# Results for crystals that contain indium: density and mean nearest-neighbour distance

Using SevenNet at the SevenNet-l3i5 level, we obtain the density and mean nearest-neighbour distance of 17 crystals that contain indium, listed in the table. We take the mean atomic mass directly from the formula, not from the calculations.

```
crystal	structure	mean atomic mass (u)	density (g/cm³)	mean nearest-neighbour distance (Å)
Al2GaInP4	R3m	45	3.411	2.3977
AlInP2	P3m1	51	3.600	2.4469
Al2GaInAs2P2	P3m1	56	3.973	2.4301
KIn2AgSe4	I-4	87	4.411	2.7137
InAgS2	P-4m2	72	4.714	2.5293
InAlSb2	P3m1	96	4.829	2.7403
Al2Ga2InSb5	Imm2	92	4.878	2.7052
Sc4AlInN6	C2/m	34	4.971	2.1931
LiInSe2	I4_1/amd	70	5.148	2.7289
ScGa2InO6	Cm	40	5.277	1.9527
In5SbAs4	Cm	100	5.346	2.6992
GaIn4Sb5	Cm	114	5.369	2.8021
ZnIn2Se4	spinel	87	5.610	2.6045
AlGa2InO6	R3	38	6.018	1.9487
In3AsN2	P3m1	75	6.288	2.2658
Li2LuInO4	I-4m2	46	6.580	2.1967
InAuSe	P4/mmm	130	7.156	2.8397
```

InAuSe has the highest density in the table (7.156 g/cm³), and Al2GaInP4 has the lowest density (3.411 g/cm³). We find no clear connection between the mean atomic mass and the density here. For the 3 crystals that contain phosphorus, the mean density is 3.661 g/cm³, compared with 5.471 g/cm³ for the rest.